## Maximum atomic spin moments for a set of crystals of four elements

The table lists 17 crystals of four elements together with their maximum atomic spin moments, calculated with r2SCAN in the unnamed code. The structures used here are those obtained earlier by relaxation with PBE. No calculation enters the mean atomic mass, which is given by the formula of each crystal.

```
crystal      structure  mean atomic mass (u)  max. spin moment of an atom (μB)
Sc2V2SiGe         P4mm                 48.75                              0.22
Zr2NbMo3N6        P3m1                 53.94                              0.59
ZrTi2VO8          C222                 30.49                              0.77
Co3NiPtSi5        P4mm                 57.10                              0.96
BaCaRuO4          I4mm                 48.92                              1.10
Ba3NaRu2O9    P6_3/mmc                 52.07                              1.21
TiVW2O8           Immm                 49.54                              1.51
CoNiCuRh            C2                 71.02                              2.15
AlCoAgO3          Imm2                 40.30                              2.44
ZnFeNiO4          Imma                 34.84                              2.62
KCrP2S7             C2                 34.31                              2.72
Fe6Co6NiPt        P4mm                 67.32                              3.12
FeAuSO            Cmme                 75.22                              3.57
MnFe2Co7Pt2       Pmm2                 80.78                              3.74
FeCuC2O6           R-3                 23.94                              3.82
MnFe2Pd7Pt2       Pmm2                108.48                              4.12
ScMn2SbO6        Fm-3m                 37.26                              4.70
```

Within this table, the mean atomic mass and the maximum atomic spin moment show no clear relation. The 3 crystals that contain manganese have a mean maximum atomic spin moment of 4.19 μB. For the remaining crystals the mean is 1.91 μB. With respect to the maximum atomic spin moment, the extremes are ScMn2SbO6 at 4.70 μB and Sc2V2SiGe at 0.22 μB.

Whether each of these crystals can be synthesized is not decided by such calculations, and some are known only as computed structures.